## Density of states near the Fermi level, formation energy and volume per atom of crystals that contain germanium

Calculations with revTPSS in VASP gave the density of states near the Fermi level, formation energy and volume per atom listed here for 21 crystals that contain germanium. No calculation is needed for the mean atomic mass, which follows from the formula.

```
crystal               DOS within 0.2 eV of the Fermi level (states/eV per atom)  formation energy (eV/atom)  volume per atom (Å³)  mean atomic mass (u)
Si4GeSn3 (P2)                                                             0.036                      0.1411                25.555                 67.64
Si4GeSn3 (Cmm2)                                                           0.040                      0.1409                25.550                 67.64
SiGe4Sn5 (Cm)                                                             0.065                      0.0587                28.369                 91.22
Pt2Ir2SiGe3 (Pm)                                                          0.147                     −0.5461                15.410                127.57
GePb2C (Pmn2_1)                                                           0.158                      0.9649                24.996                124.76
Si3Ge4C (Pm)                                                              0.162                      0.2832                18.729                 48.35
GeSn3Pb4 (P2)                                                             0.190                      0.2662                36.763                157.19
Co2Pt2SiGe3 (Pm)                                                          0.203                     −0.4994                14.039                 94.25
Cd2Ge (antifluorite)                                                      0.232                      0.1285                22.132                 99.15
Ti2TaSi4Ge2 (C222)                                                        0.293                     −0.6302                14.326                 59.36
Ti2NbSi4Ge2 (C222)                                                        0.304                     −0.6600                14.366                 49.58
Ni2Pt2SiGe3 (Pm)                                                          0.335                     −0.5043                14.296                 94.19
Ti2VSi4Ge2 (C222)                                                         0.340                     −0.6157                13.711                 44.92
SiGe (NiAs type)                                                          0.370                      0.2657                17.567                 50.36
CaGe2 (I4/mmm)                                                            0.426                     −0.4165                21.551                 61.78
Fe2CoGe (F-43m)                                                           0.444                     −0.2571                11.222                 60.81
TaSi3Ge4 (P-43m)                                                          0.447                      0.4655                22.697                 69.47
TaGe2Sb (R3m)                                                             0.563                      0.1501                20.162                111.99
Ti2SiGe (C2/m)                                                            0.566                     −0.6198                14.847                 49.11
Sc2Ge2B (I4/mmm)                                                          0.566                     −0.1496                18.421                 49.20
VGe2Sb (R3m)                                                              0.746                      0.1362                19.173                 79.49
```

Crystals with a higher formation energy mostly have a larger volume per atom as well. Compare Si3Ge4C and SiGe4Sn5: the formation energy is 0.2832 eV/atom for Si3Ge4C and 0.0587 eV/atom for SiGe4Sn5, while the volume per atom is 18.729 Å³ and 28.369 Å³. So the crystal with the higher formation energy here has the smaller volume per atom.